For 12 crystals that contain titanium, the table gives the volume per atom, Fermi velocity and density. The calculations used PBEsol as implemented in VASP. The mean atomic mass is not a calculated result. It follows from the formula.

| crystal | structure | volume per atom (Å³) | mean Fermi velocity (×10⁵ m/s) | mean atomic mass (u) | density (g/cm³) |
|---|---|---|---|---|---|
| LiTiIr2 | Heusler | 13.257 | 5.8 | 109.8 | 13.8 |
| TiTaMo2 | Pmmm | 15.880 | 4.8 | 105.2 | 11.0 |
| HfTiGe | R3m | 19.214 | 2.3 | 99.7 | 8.6 |
| TiRu | WC type | 14.538 | 3.8 | 74.5 | 8.5 |
| TiAg | WC type | 16.390 | 2.7 | 77.9 | 7.9 |
| ZrTiNi2 | Heusler | 14.537 | 3.1 | 64.1 | 7.3 |
| TiNbGe2 | R-3m | 17.160 | 3.5 | 71.5 | 6.9 |
| TiMoC2 | P-6m2 | 11.693 | 5.7 | 42.0 | 6.0 |
| ZrTi | P-3m1 | 19.552 | 2.5 | 69.5 | 5.9 |
| ZrTi2O | Cmmm | 14.416 | 2.9 | 50.7 | 5.8 |
| Ti2Se | CdI2 type | 17.172 | 1.9 | 58.2 | 5.6 |
| TiSi2 | Immm | 13.811 | 5.9 | 34.7 | 4.2 |

There is a tendency for the Fermi velocity to decrease as the volume per atom increases. An exception is TiTaMo2. Its volume per atom is larger than that of ZrTi2O (15.880 Å³ against 14.416 Å³), but its Fermi velocity is higher: 4.8 ×10⁵ m/s against 2.9 ×10⁵ m/s. ZrTi and Ti2Se likewise depart from the trend. Of the two, ZrTi has the larger volume per atom (19.552 Å³ and 17.172 Å³). The Fermi velocity of ZrTi (2.5 ×10⁵ m/s) is nonetheless higher than that of Ti2Se (1.9 ×10⁵ m/s). Of all entries, TiSi2 has the highest Fermi velocity (5.9 ×10⁵ m/s). Ti2Se has the lowest (1.9 ×10⁵ m/s).